# Minimum direct gap and mean nearest-neighbour distance calculated for crystals that contain silicon

The following table reports calculated minimum direct gap and mean nearest-neighbour distance for 9 crystals that contain silicon, obtained with PBEsol in VASP 6.6.1.

| crystal | minimum direct gap (eV) | mean nearest-neighbour distance (Å) |
|---|---|---|
| BaSi2 (Pnma) | 0.725 | 2.7221 |
| Ba2SiGeO6 (Fm-3m) | 0.268 | 2.0461 |
| Si3As3N (P6_3/m) | 1.187 | 2.0176 |
| Hf3SiO8 (Pmm2) | 2.702 | 1.8970 |
| SiGePbN4 (I2_12_12_1) | 0.611 | 1.8187 |
| TiSi3O8 (Pmmm) | 1.055 | 1.7898 |
| HfSiGe2O8 (C2) | 4.333 | 1.7107 |
| SiAs2O7 (P6_3/m) | 3.127 | 1.7063 |
| CdSi2GeO7 (C2) | 3.213 | 1.7057 |

The minimum direct gap and the mean nearest-neighbour distance are inversely correlated: where the minimum direct gap is larger, the mean nearest-neighbour distance is usually smaller. Comparing Si3As3N and SiGePbN4 shows a deviation from this behaviour, since Si3As3N combines a larger minimum direct gap (1.187 eV against 0.611 eV) with a mean nearest-neighbour distance that is larger (2.0176 Å against 1.8187 Å). For the 6 crystals that contain oxygen, we obtain a mean minimum direct gap of 2.450 eV, while the rest average 0.841 eV. With a minimum direct gap of 4.333 eV, HfSiGe2O8 stands at the upper end of the range, while Ba2SiGeO6, at 0.268 eV, marks the lower end. The calculations leave open whether all of the crystals considered can be made, as some of them exist only on paper.